# Calculated distance to the site's neighbours, density of states near the Fermi level and change in volume per atom of point defects in crystals that contain zinc

For each of 7 point defects in crystals that contain zinc, the table shows the distance to the site's neighbours, density of states near the Fermi level and change in volume per atom. These figures were computed with PBEsol, using VASP 6.6.1.

| crystal | crystal structure | defect | mean distance to neighbours (Å) | DOS within 0.4 eV of the Fermi level (states/eV per atom) | change in volume (%) |
|---|---|---|---|---|---|
| CaZn2Sb2 | P-3m1 | Sn-doped, cell of 30 atoms | 2.6453 | 0.1 | -0.315 |
| ZrZnNi4 | F-43m | Sc-doped, cell of 24 atoms | 2.7969 | 0.7 | -0.274 |
| Zn2C | rutile | Li-doped, cell of 24 atoms | 2.1929 | 0.1 | -0.172 |
| LaZnNi | P-62m | Fe-doped, cell of 27 atoms | 2.5370 | 0.7 | 0.264 |
| Zn3Pt3Sn2 | Pmm2 | 8.33% Al | 2.8730 | 0.3 | 0.319 |
| ZnCuS2 | P3m1 | 25% P, +2% biaxial strain in the (0001) plane | 2.3308 | 0.7 | 0.328 |
| ZnAl4Ni | I422 | Cd-doped, cell of 24 atoms | 2.6347 | 0.4 | 2.727 |

Knowing the distance to the site's neighbours of a crystal here says little about its change in volume per atom. The distance to the site's neighbours ranges from 2.1929 Å for Li-doped Zn2C to 2.8730 Å for Zn3Pt3Sn2 with 8.33% Al.